## Calculated formation energy, mean nearest-neighbour distance and density for crystals that contain silver

This table lists the formation energy, mean nearest-neighbour distance and density of 10 crystals that contain silver, calculated with PET-MAD-S 1.6 in UPET.

```
crystal   structure  formation energy (eV/atom)  mean nearest-neighbour distance (Å)  density (g/cm³)
CuAg5Bi2       Pmm2                        0.13                                 2.84           10.645
Cs2AgBi        Cmcm                       −0.43                                 3.32            5.514
Al4CuAg        Cmme                       −0.02                                 2.57            4.849
NaAgBr2        P3m1                       −1.22                                 2.92            4.785
Ag2BrF         R-3m                       −0.85                                 2.60            6.966
TlAgSe         Pnma                       −0.33                                 2.85            8.656
BaLaAg10       Pmmm                       −0.09                                 2.89            8.386
NaAgCl2        R-3m                       −1.37                                 2.80            3.826
Ti4Cu3Ag       Amm2                       −0.11                                 2.61            6.853
Ag6SeC        P-6m2                        0.65                                 2.46            8.576
```

The density and the formation energy broadly increase together: where the density is higher, the formation energy is usually higher. Ag2BrF and Al4CuAg run against the tendency: with a density of 6.966 g/cm³ against 4.849 g/cm³, Ag2BrF has the higher density, whereas its formation energy, −0.85 eV/atom against −0.02 eV/atom, is lower. A second departure from the tendency appears in the comparison of TlAgSe with BaLaAg10. Here TlAgSe has the higher density (8.656 g/cm³ versus 8.386 g/cm³), whereas its formation energy, −0.33 eV/atom, is lower than the −0.09 eV/atom computed for BaLaAg10.